Here are 12 films with (100) faces that contain silicon with their density of states near the Fermi level and work function. Every value was computed with WC, and the runs were done in GPAW. Structural relaxation was done in a separate step with PBE, ahead of these calculations.

| crystal | crystal structure | film | DOS within 0.2 eV of the Fermi level (states/eV per atom) | work function (eV) |
|---|---|---|---|---|
| TiNiSi2(100) | Pmn2_1 | 7.6 Å | 0.474 | 4.350 |
| WSi2(100) | I4/mmm | 4.8 Å | 0.862 | 5.034 |
| NiIrSiGe(100) | Pmn2_1 | 3.5 Å | 0.557 | 4.713 |
| Si2GeC(100) | Pmn2_1 | 5.2 Å | 0.452 | 4.772 |
| TiSi(100) | Pnma | 13.1 Å | 0.552 | 2.949 |
| Rh3SiGe2(100) | – | 9 Å, Si at the surface | 0.606 | 4.924 |
| ZrTiSi2(100) | – | 8 Å, Ti at the surface | 0.596 | 3.774 |
| WMoSi4(100) | C2/m | 7.9 Å | 0.564 | 4.486 |
| Ti2SiGe(100) | C2/m | 6.6 Å | 0.672 | 3.663 |
| Zr2TiTaSi4(100) | – | 8 Å, Ta at the surface | 0.628 | 3.918 |
| Ni2SiGe(100) | Pmn2_1 | 10.2 Å | 0.390 | 4.742 |
| CoNiSiGe(100) | P2_1 | 4.6 Å | 0.669 | 4.683 |

WSi2(100) stands out with the largest work function in the table (5.034 eV), and TiSi(100) has the smallest work function (2.949 eV). The work function does not follow the density of states near the Fermi level in any obvious way here.